**A table of crystals that contain nitrogen with their effective electron mass and band gap**

We list below the effective electron mass and band gap of 7 crystals that contain nitrogen. None of these numbers is measured: all come from PBE calculations run in SIESTA 5.4.2.

```
crystal	structure	electron mass (mₑ)	band gap (eV)
YGa4N5	R-3m	0.224	0.51
GaAlN2	R-3m	0.315	2.01
NaPN2	I-42d	0.946	4.50
InB2N3	Cm	0.552	2.48
Al2InBN4	Pm	0.271	2.11
ScGaB2N4	P-42m	1.092	2.35
LiPN2	I-42d	0.467	3.69
```

On the whole, the effective electron mass is larger where the band gap is larger, although this is a tendency and not a strict rule. One exception: LiPN2 has a larger band gap than ScGaB2N4 (3.69 eV against 2.35 eV), while its effective electron mass is smaller (0.467 mₑ against 1.092 mₑ).